## Density of states near the Fermi level, change in volume per atom and distance to the site's neighbours of point defects in crystals that contain silicon

Here are 9 point defects in crystals that contain silicon. We calculated their density of states near the Fermi level, change in volume per atom and distance to the site's neighbours with GFN1-xTB, using tblite.

| crystal | crystal structure | defect | DOS within 0.4 eV of the Fermi level (states/eV per atom) | change in volume (%) | mean distance to neighbours (Å) |
|---|---|---|---|---|---|
| Si7Ge | R-3m | N-doped, +0.8% biaxial strain in the (0001) plane, cell of 32 atoms | 0.64 | -2.5 | 2.3138 |
| Si3Ge2C | P3m1 | 16.7% Ga, +2.25% biaxial strain in the (0001) plane | 0.23 | 2.1 | 2.3206 |
| Si3Ge7C6 | Cm | 16.7% P | 0.21 | 5.9 | 2.5275 |
| Si5Ge2C | R3m | As-doped, cell of 32 atoms | 0.17 | -0.7 | 2.4599 |
| Si2GeC | P-4m2 | 25% Ga | 0.16 | 5.3 | 2.5111 |
| Si2Ge7Sn | R3m | P-doped, cell of 30 atoms | 0.15 | -0.6 | 2.5153 |
| SiGe6Sn | P3m1 | Sb-doped, cell of 32 atoms | 0.14 | 0.0 | 2.6441 |
| SiC | Pmm2 | Ga-doped, +2.4% biaxial strain in the (010) plane, cell of 32 atoms | 0.14 | 0.2 | 2.1120 |
| SiGe4C5 | Cm | Al-doped, cell of 30 atoms | 0.10 | 0.6 | 2.0532 |

Sort by the distance to the site's neighbours and look at the change in volume per atom. It jumps around. No clear relation. Here's a pair worth a look. Distance to the site's neighbours: 2.3138 Å for N-doped Si7Ge, 2.3206 Å for Si3Ge2C with 16.7% Ga. Close. Change in volume per atom: -2.5 % and 2.1 %. Not close.